### Band gaps for a set of crystals that contain zirconium

The table lists band gaps for 9 crystals that contain zirconium, calculated with PBE0 in VASP. Relaxation of the structures had been done separately with PBEsol. The mean atomic mass follows directly from the composition and is not a calculation result.

\begin{tabular}{lrr}
\hline
crystal & band gap (eV) & mean atomic mass (u) \\
\hline
LiZr2BiSe6 (Pmm2) & 1.7 & 87 \\
Zr3N4 (I-43d) & 3.3 & 47 \\
Zr2TiSnPb4O12 (I4mm) & 4.1 & 68 \\
ZrHfTi2O8 (C222) & 4.5 & 41 \\
Ba2ZrTiO6 (Fm-3m) & 4.6 & 51 \\
ZrHfTiPb3O9 (P3m1) & 4.8 & 72 \\
Ba4ZrTi2SnO12 (Pmm2) & 5.0 & 52 \\
BaCaZrHfO6 (Pmmm) & 5.7 & 54 \\
ZrHf3O8 (P-4m2) & 6.9 & 63 \\
\hline
\end{tabular}

Of all entries, ZrHf3O8 shows the largest band gap (6.9 eV) and LiZr2BiSe6 the smallest (1.7 eV). Band gap and mean atomic mass show no consistent connection in these data. The 4 crystals that contain hafnium have a mean band gap of 5.5 eV. For the others the mean is 3.7 eV.